**Calculated distance to the site's neighbours and change in volume per atom across point defects in crystals that contain tellurium**

The table below lists the distance to the site's neighbours and change in volume per atom of 11 point defects in crystals that contain tellurium, all calculated with PBE in VASP 6.6.1.

| crystal | crystal structure | defect | mean distance to neighbours (Å) | change in volume (%) |
|---|---|---|---|---|
| Cu3TeS3Cl | Cm | 8.33% Cd, −1.6% biaxial strain in the (10-10) plane | 2.5635 | 2.9 |
| ZnCdTeSe | R3m | 25% Al | 2.5979 | 2.1 |
| Cd5TeSe2S2 | I-4m2 | 20% Ga | 2.6715 | −1.3 |
| MnHgTe2 | P-4m2 | Al-doped, cell of 32 atoms | 2.6841 | −0.6 |
| Mg2ZnCd3Te6 | C222 | 8.33% Sb | 2.7706 | 0.1 |
| Cd2TeSe | P3m1 | Sb-doped, cell of 36 atoms | 2.7798 | −0.2 |
| RbCuTe | P4/nmm | 12.5% Zn, +1% biaxial strain in the (001) plane | 2.8025 | 0.2 |
| MnTe2 | Pa-3 | 12.5% Bi | 2.8825 | 2.3 |
| Re3MoTe4S4 | R3m | Bi-doped, cell of 24 atoms | 2.8990 | 1.1 |
| Cd5HgTe4Se2 | P3m1 | Cl-doped, cell of 36 atoms | 2.9340 | 1.4 |
| Ge4SnTe5 | Cm | 20% Bi | 3.1112 | 0.8 |

In this table, change in volume per atom and distance to the site's neighbours show no clear relation to each other. For distance to the site's neighbours, the extremes are Ge4SnTe5 with 20% Bi (3.1112 Å), with the largest value, and Cu3TeS3Cl with 8.33% Cd (2.5635 Å), with the smallest value.